Below are 7 crystals that contain selenium. The columns give their band gaps. These values come from PBEsol calculations in PySCF. The geometry of each crystal was first relaxed with PBE. The mean atomic mass is not a calculated result. It follows from the formula.

```
crystal	band gap (eV)	mean atomic mass (u)
Nb2Pd3Se8 (Pbam)	0.62	87.45
CdSnTeSe (Pmm2)	0.00	109.42
CdPbTeSe (Pmm2)	0.34	131.55
MgSe (rock salt)	1.54	51.64
TaCu3Se4 (P-43m)	1.57	85.93
TaPbSe2 (P-6m2)	0.00	136.52
CdPb5Se2S4 (C2/m)	0.74	119.55
```

The mean atomic mass mostly falls as the band gap grows. A few crystals may break this pattern. An exception: CdPbTeSe has a band gap of 0.34 eV, above the 0.00 eV of CdSnTeSe. Its mean atomic mass, 131.55 u, is higher than the 109.42 u of CdSnTeSe. Compare MgSe with TaCu3Se4. Their band gaps are close, 1.54 eV and 1.57 eV. Their mean atomic masses are not, 51.64 u and 85.93 u. PBEsol usually gives band gaps below the measured values.